## Crystals of space group P-6m2 that contain cobalt: density, elastic constant C33, mean nearest-neighbour distance and elastic constant C13

The density, elastic constant C33, mean nearest-neighbour distance and elastic constant C13 shown here for 8 crystals of space group P-6m2 that contain cobalt are calculated values. UPET 0.3.1 was used, with PET-OMat-S as the method.

| crystal | density (g/cm³) | C33 (GPa) | mean nearest-neighbour distance (Å) | C13 (GPa) |
|---|---|---|---|---|
| Al7Co | 3.3 | 114 | 2.6802 | 57.93 |
| Al3Co | 4.0 | 142 | 2.5438 | 63.34 |
| Mn2CoRuGe2 | 8.7 | 200 | 2.4670 | 69.17 |
| Co7Sn4 | 9.1 | 237 | 2.4952 | 65.82 |
| Co2Pd2SiGe | 9.0 | 272 | 2.4577 | 99.09 |
| Co2NiSiGe | 7.4 | 301 | 2.3575 | 109.80 |
| Co4WMo | 11.9 | 351 | 2.4495 | 137.26 |
| Mn2Fe9Co | 9.1 | 375 | 2.4080 | 61.67 |

When the crystals are compared by elastic constant C33, those with the higher values are mostly found to have a smaller mean nearest-neighbour distance. An exception is found for Co7Sn4 and Mn2CoRuGe2: the elastic constant C33 of Co7Sn4 is higher (237 GPa against 200 GPa), yet its mean nearest-neighbour distance is larger (2.4952 Å against 2.4670 Å). Among the listed crystals, the elastic constant C33 is highest for Mn2Fe9Co, at 375 GPa, and lowest for Al7Co, at 114 GPa.